For 15 crystals of four elements, we calculated the effective electron mass, effective hole mass and band gap with PBE+D3(BJ), using CP2K. The results are collected in the table. The crystal structures were relaxed beforehand with PBE, a different method from the one used for these calculations. The column with the mean atomic mass was not calculated in the simulations but taken from the formula of each crystal.

<table>
<tr><th>crystal</th><th>structure</th><th>electron mass (mₑ)</th><th>mean atomic mass (u)</th><th>hole mass (mₑ)</th><th>band gap (eV)</th></tr>
<tr><td>AlGaCu2Te4</td><td>I-4</td><td>0.049</td><td>92</td><td>0.126</td><td>0.40</td></tr>
<tr><td>Al8GaInSb10</td><td>Cm</td><td>0.074</td><td>81</td><td>0.136</td><td>0.76</td></tr>
<tr><td>AlGa3In3P7</td><td>R3m</td><td>0.078</td><td>57</td><td>0.183</td><td>0.67</td></tr>
<tr><td>MgZn2CdTe4</td><td>Cm</td><td>0.088</td><td>97</td><td>0.206</td><td>1.06</td></tr>
<tr><td>Al8GaInAs10</td><td>Cm</td><td>0.088</td><td>57</td><td>0.396</td><td>1.17</td></tr>
<tr><td>AlGaSbP</td><td>Cm</td><td>0.114</td><td>62</td><td>0.462</td><td>0.47</td></tr>
<tr><td>Cs2Zn3TeN2</td><td>P6/mmm</td><td>0.207</td><td>77</td><td>0.490</td><td>0.41</td></tr>
<tr><td>MgCdSn2O6</td><td>R3</td><td>0.212</td><td>47</td><td>2.316</td><td>1.58</td></tr>
<tr><td>Cs2Zn3SeN2</td><td>P6/mmm</td><td>0.217</td><td>71</td><td>0.550</td><td>0.31</td></tr>
<tr><td>Ca2MgZn3O6</td><td>R3</td><td>0.255</td><td>33</td><td>2.739</td><td>1.71</td></tr>
<tr><td>Al3Ga2AsP4</td><td>R3m</td><td>0.357</td><td>42</td><td>0.257</td><td>1.24</td></tr>
<tr><td>Ga2Tl2SeS3</td><td>Pm</td><td>0.373</td><td>90</td><td>1.496</td><td>1.01</td></tr>
<tr><td>Li2GaInO4</td><td>C222_1</td><td>0.380</td><td>33</td><td>1.364</td><td>2.31</td></tr>
<tr><td>Lu4Al3GaO12</td><td>R3</td><td>0.408</td><td>52</td><td>1.779</td><td>3.63</td></tr>
<tr><td>Li2GeTeO6</td><td>R3</td><td>0.531</td><td>31</td><td>2.055</td><td>1.69</td></tr>
</table>

The mean atomic mass and the band gap tend to move in opposite directions in this table, although not every pair of crystals follows the pattern. One exception is MgZn2CdTe4, whose mean atomic mass of 97 u is higher than the 71 u of Cs2Zn3SeN2, whilst its band gap, 1.06 eV, is larger than 0.31 eV. With 3.63 eV, the band gap of Lu4Al3GaO12 is the largest in this table. The band gap of Cs2Zn3SeN2, 0.31 eV, is the smallest.